**Table of work function and density of states near the Fermi level for films with (110) faces**

Each row is one of 8 films with (110) faces. The columns give the work function and density of states near the Fermi level. These were calculated in the unnamed plane-wave code with r2SCAN. The crystal structures were relaxed beforehand with a different method, PBEsol.

| crystal | crystal structure | film | work function (eV) | DOS within 0.2 eV of the Fermi level (states/eV per atom) |
|---|---|---|---|---|
| BaSrCa8(110) | P4/m | 12.4 Å | 2.8 | 1.217 |
| Ni6PdPt(110) | – | 8 Å, Pt at the surface | 5.0 | 1.015 |
| FeCo2Pt(110) | Pmmm | 6.3 Å | 5.1 | 0.930 |
| TiAu(110) | Pmma | 3.6 Å | 4.0 | 0.788 |
| FeNi(110) | P4/mmm | 10.5 Å | 4.6 | 0.740 |
| ZrTiSi4(110) | F222 | 8.5 Å | 4.0 | 0.535 |
| Al6Co5Cu5Sn4(110) | – | 10 Å, Sn at the surface | 4.1 | 0.525 |
| CoRuSi4(110) | C2/m | 10.7 Å | 4.8 | 0.365 |

The work function is largest for FeCo2Pt(110) (5.1 eV) and smallest for BaSrCa8(110) (2.8 eV). There is no clear link between the density of states near the Fermi level and the work function here.